The density and volume per atom of 9 crystals that contain sodium were computed at the PBE level with VASP 6.6.1. The table below collects the results. The mean atomic mass required no calculation. It was determined from the formula of each crystal.

```
crystal	structure	density (g/cm³)	volume per atom (Å³)	mean atomic mass (u)
NaC4	Pmmm	2.41	9.79	14
NaF	I4/mmm	2.71	12.85	21
NaH	R-3m	1.41	14.18	12
NaBe	Fd-3m	1.55	17.11	16
NaIr2	rutile	10.53	21.41	136
NaCl	P-62m	2.05	23.67	29
K2NaBCl6	P4/mmm	2.05	26.32	32
Na2Bi	P6/mmm	4.98	28.35	85
Na3Sb2	R-3c	3.38	30.74	62
```

A larger volume per atom generally went together with a higher mean atomic mass. Against this tendency, the mean atomic mass of K2NaBCl6 (32 u) was lower than that of NaIr2 (136 u), even though its volume per atom was larger (26.32 Å³ against 21.41 Å³). Volumes from PBE are usually slightly larger than measured ones, which makes the densities slightly too low.